Crystals of space group I4mm and their density and elastic constant C33

Here we collect the density and elastic constant C33 of 11 crystals of space group I4mm. The values come from calculations with PBEsol, run in VASP 6.6.1. These calculations do not show whether all of these crystals can be made. Some exist only on paper.

```
crystal   density (g/cm³)  C33 (GPa)
KNa2AgO2              3.4       61.3
FeCoNi                9.0      296.0
KNa2CuO2              3.0       51.4
HfTiAg               10.2      157.3
LaGa3Rh               7.8      143.2
LuScInN3              8.4      327.5
BaNi2AsP              6.4       93.3
Ca4SbPO               3.3       93.6
KNa2AuO2              4.8       52.9
ZnSnO2                5.6      155.8
HfTi2N2O              8.6      498.9
```

There is a trend between the elastic constant C33 and the density. Crystals with a higher elastic constant C33 mostly show a higher density. LuScInN3 and HfTiAg go against this trend. LuScInN3 has the higher elastic constant C33 of the two, 327.5 GPa against 157.3 GPa. Yet its density is lower: 8.4 g/cm³ against 10.2 g/cm³. A mean elastic constant C33 of 55.2 GPa holds for the 3 crystals that contain sodium. The other crystals have a mean elastic constant C33 of 220.7 GPa.